Surface energy and minimum direct gap for films with (110) faces: calculated values

Below, the surface energy and minimum direct gap are listed for 18 films with (110) faces. These values were obtained from calculations with PBEsol in SIESTA.

| crystal | crystal structure | film | surface energy (J/m²) | minimum direct gap (eV) |
|---|---|---|---|---|
| HgS(110) | zinc blende | 10.4 Å | 0.35 | 0.81 |
| Sc2GaN3(110) | I4/mmm | 8.8 Å | 1.23 | 1.04 |
| Ga3Sb2As(110) | Cmc2_1 | 12.4 Å | 0.52 | 1.01 |
| ScAlN2(110) | P4/mmm | 12.9 Å | 1.27 | 1.13 |
| Lu2Si2O7(110) | C2/m | 5.3 Å | 1.35 | 3.58 |
| GaCuSe2(110) | I-42d | 5.9 Å | 0.43 | 0.98 |
| ZnTe(110) | zinc blende | 10.7 Å | 0.37 | 1.98 |
| CdF2(110) | fluorite | 5.8 Å | 0.74 | 2.93 |
| Na2Se3(110) | Cmc2_1 | 17.3 Å | 0.24 | 0.72 |
| CuCl(110) | zinc blende | 7.5 Å | 0.10 | 1.56 |
| GaAgO2(110) | I-42d | 7.2 Å | 1.15 | 0.90 |
| BaTe(110) | rock salt | 4.9 Å | 0.53 | 3.06 |
| CsTlICl(110) | P4mm | 17.1 Å | 0.12 | 2.74 |
| TiO2(110) | C2/m | 3.6 Å | 0.67 | 3.20 |
| GaAgSe2(110) | I-42d | 4.2 Å | 0.35 | 2.41 |
| BaAlAgH6(110) | F-43m | 5.4 Å | 0.39 | 2.00 |
| Na2ClF(110) | P4/mmm | 10.6 Å | 0.08 | 5.25 |
| HgTe(110) | zinc blende | 14.0 Å | 0.29 | 0.61 |

The minimum direct gap is largest for Na2ClF(110) (5.25 eV) and smallest for HgTe(110) (0.61 eV). In this table, the surface energy does not follow the minimum direct gap in any clear way. Averaged over the 3 crystals that contain chlorine, the minimum direct gap comes to 3.18 eV. The other crystals give a mean of 1.76 eV.